### Birefringence, mean nearest-neighbour distance, band gap and density of crystals that contain iodine

For 15 crystals that contain iodine, the table gives the birefringence, mean nearest-neighbour distance, band gap and density as calculated with r2SCAN in the unnamed code.

```
crystal   structure  birefringence, extraordinary less ordinary index  mean nearest-neighbour distance (Å)  band gap (eV)  density (g/cm³)
K4I3Cl        Im-3m                                             0.000                               3.6300            4.2            3.228
AlI3O9         P6_3                                            -0.089                               1.8211            4.0            4.957
LiI       rock salt                                             0.000                               3.0094            5.0            4.077
GaI3O9         P6_3                                            -0.102                               1.8273            4.0            5.154
Ba2IBrF2       P4mm                                            -0.037                               2.9438            4.9            5.170
BaIF         P4/nmm                                            -0.042                               2.9981            4.5            5.339
K3I2Cl        P-3m1                                            -0.009                               3.3726            4.5            2.834
Ba2IClF2       P4mm                                            -0.037                               2.9047            5.0            4.806
Cs2ZrI6       Fm-3m                                             0.000                               3.1652            2.1            4.495
K2Na3I5      I4/mmm                                            -0.004                               3.2366            4.3            3.380
NaI       rock salt                                             0.000                               3.2303            4.4            3.692
K4IBr2Cl     I4/mmm                                            -0.006                               3.4874            4.6            3.042
Rb2IBrO6        R3m                                            -0.131                               2.0061            3.8            4.260
RbIO3           R3m                                            -0.133                               2.0718            3.2            4.616
RbI       rock salt                                             0.000                               3.7001            4.5            3.481
```

On the whole, the mean nearest-neighbour distance is larger where the birefringence is higher. The tendency does not hold for LiI and K3I2Cl: LiI has the higher birefringence, 0.000 against -0.009, but a smaller mean nearest-neighbour distance, 3.0094 Å against 3.3726 Å. Grouping the crystals helps here: the 4 that contain oxygen have a mean birefringence of -0.114, the rest a mean of -0.012.

Not all of these crystals are necessarily possible to make, and some exist only on paper. Calculations like these cannot settle that question.